## Films that contain lithium compared by band gap and ionisation energy

For 11 films that contain lithium, the band gap and ionisation energy were calculated with PBE in VASP 6.6.1. The results are listed in the table below.

\begin{tabular}{lrrrr}
\hline
crystal & crystal structure & film & band gap (eV) & ionisation energy (eV) \\
\hline
LiCl(001) & rock salt & 15.4 Å & 5.9 & 7.101 \\
Li2ICl(11-20) & R-3m & 4.0 Å & 4.4 & 6.462 \\
LiNbS3(11-20) & R3c & 6.3 Å & 1.2 & 6.112 \\
Li3PS4(100) & I-42m & 14.0 Å & 2.0 & 5.796 \\
Na3LiI4(10-10) & R-3m & 5.2 Å & 3.0 & 5.673 \\
LiAg3Br4(010) & C2/m & 10.2 Å & 1.3 & 5.509 \\
LiMgH3(11-20) & R3c & 9.9 Å & 3.0 & 5.411 \\
LiInO2(001) & I4\_1/amd & 7.1 Å & 0.9 & 5.294 \\
LiGaAsI(11-20) & R3m & 8.3 Å & 1.4 & 5.085 \\
Li5Zn7In2P7(110) & – & 14 Å, In at the surface & 0.8 & 3.878 \\
Na2LiGaAs2(110) & Cmce & 4.6 Å & 0.8 & 3.829 \\
\hline
\end{tabular}

In most of the table, where the ionisation energy is higher, the band gap is larger as well. Compare LiNbS3(11-20) (ionisation energy 6.112 eV, band gap 1.2 eV) with LiMgH3(11-20) (ionisation energy 5.411 eV, band gap 3.0 eV). The ionisation energy is higher for LiNbS3(11-20), but the band gap is smaller, contrary to the tendency.